### Elastic constant C44 and bulk modulus, calculated for crystals that contain arsenic

For 10 crystals that contain arsenic, elastic constant C44 and bulk modulus were calculated with MACE-MPA-0 in MACE 0.3.16, and the table gives the results.

```
crystal     structure  C44 (GPa)  bulk modulus (GPa)
Ta6As5P         P-62m      159.9               218.5
CrFeAs         P4/nmm       65.0               144.4
Al5SbAs4        I-4m2       44.4                74.2
AlAs         wurtzite       29.1                85.6
ScSn3As4        Pm-3m       21.9                72.8
GaIn3As4         P3m1       21.3                52.7
Al2AsPO8          I-4       17.9                23.2
Cd2BiAsTe6       P31m        6.7                23.5
BaMgAsCl       P4/nmm        6.0                35.5
CsNa2As       Heusler        2.3                21.5
```

- Broadly, elastic constant C44 rises with bulk modulus.
- An exception is BaMgAsCl. Its bulk modulus, 35.5 GPa, is higher than that of Al2AsPO8, 23.2 GPa, but its elastic constant C44, 6.0 GPa, is lower than the 17.9 GPa of Al2AsPO8.
- At the ends of the elastic constant C44 range stand CsNa2As, with 2.3 GPa, and Ta6As5P, with 159.9 GPa.

These calculations do not show whether all of these crystals can be made, and some exist only on paper.